# Calculated mean nearest-neighbour distance and minimum optical phonon frequency for crystals that contain molybdenum

The mean nearest-neighbour distance and minimum optical phonon frequency of 8 crystals that contain molybdenum follow. They were calculated with VASP 6.6.1, using PBE.

\begin{tabular}{lrrr}
\hline
crystal & structure & mean nearest-neighbour distance (Å) & min. optical phonon at Γ (cm⁻¹) \\
\hline
TaNbMo3 & R3m & 2.754 & 165 \\
WMo & Cmmm & 2.742 & 138 \\
MnNi2Mo & P4/mmm & 2.574 & 142 \\
W2MoSi6 & C222 & 2.572 & 153 \\
ZrMoCN & R3m & 2.217 & 142 \\
K2ZrMoO6 & P4/mmm & 2.154 & -340 \\
BaMoGeO6 & P312 & 2.019 & -56 \\
Na2MoO4 & spinel & 1.971 & 109 \\
\hline
\end{tabular}

As a rule, the minimum optical phonon frequency is higher where the mean nearest-neighbour distance is larger. The rule is not strict. Not every pair fits. For WMo the mean nearest-neighbour distance is 2.742 Å and the minimum optical phonon frequency is 138 cm⁻¹. For W2MoSi6 they are 2.572 Å and 153 cm⁻¹. The minimum optical phonon frequency of WMo is lower, although its mean nearest-neighbour distance is larger. The largest mean nearest-neighbour distance belongs to TaNbMo3, at 2.754 Å. The smallest mean nearest-neighbour distance belongs to Na2MoO4, at 1.971 Å.

In this table a negative frequency stands for an imaginary one. An imaginary frequency means the structure is not stable in this form.